Calculated volume per atom, density and band gap for crystals of space group Pn-3m

We run optB88-vdW calculations in VASP 6.6.1 on 6 crystals of space group Pn-3m and collect their volume per atom, density and band gap in the table below. The mean atomic mass in the table doesn't come from the calculations. We get it straight from the formula.

```
crystal  volume per atom (Å³)  density (g/cm³)  mean atomic mass (u)  band gap (eV)
Cu2S                   20.293             4.34                 53.05          1.717
Cu2Se                  23.921             4.77                 68.69          1.551
Ag2S                   26.497             5.18                 82.60          1.573
Cu2O                   13.219             5.99                 47.70          0.576
Hg2S                   38.250             6.27                144.41          0.000
Au2S                   25.059             9.41                142.00          1.994
```

Of all these crystals, Cu2O shows the smallest volume per atom at 13.219 Å³, while Hg2S reaches 38.250 Å³, the largest volume per atom here. The table shows a clear tendency. Crystals whose mean atomic mass is higher mostly have a volume per atom that is larger too. Compare Au2S with Ag2S. With 142.00 u against 82.60 u, Au2S has the higher mean atomic mass, yet its volume per atom of 25.059 Å³ comes out smaller than the 26.497 Å³ we find for Ag2S. With 144.41 u for Hg2S and 142.00 u for Au2S, the mean atomic mass barely differs, yet we get 38.250 Å³ and 25.059 Å³ for the volume per atom. The 3 crystals that contain copper have a mean volume per atom of 19.144 Å³, and the others have one of 29.935 Å³. Look at Cu2S 20.293 Å³, Ag2S 26.497 Å³, Au2S 25.059 Å³. Only one element changes, down a group, yet the volume per atom doesn't keep going the same way.